Data brief: maximum atomic spin moments of crystals that contain silicon

The table lists the maximum atomic spin moments of 8 crystals that contain silicon, calculated with PBEsol in CP2K. All structures were relaxed with r2SCAN before these calculations. The mean atomic mass is not a calculated result but follows from the formula.

```
crystal,max. spin moment of an atom (μB),mean atomic mass (u)
CoNi2Ir3Si3 (P3m1),1.087,93
RuSi3O8 (Immm),1.229,26
TaIr2MoSi2 (Pmn2_1),0.000,120
MnSiO3 (R-3),4.740,26
CuSi2SnO6 (C2/c),0.712,33
NbIr2MoSi2 (Pmn2_1),0.549,105
LuMn2Si2 (I4/mmm),2.159,68
Mn2SiGe (P2_1),2.193,53
```

The largest maximum atomic spin moment belongs to MnSiO3 and the smallest maximum atomic spin moment to TaIr2MoSi2. As a tendency, a higher mean atomic mass goes with a smaller maximum atomic spin moment. LuMn2Si2 and CuSi2SnO6 run against this: LuMn2Si2 has the higher mean atomic mass (68 u against 33 u), yet its maximum atomic spin moment is larger, 2.159 μB against 0.712 μB. Splitting the table, the 3 crystals that contain manganese give a mean maximum atomic spin moment of 3.031 μB, and the rest give 0.715 μB.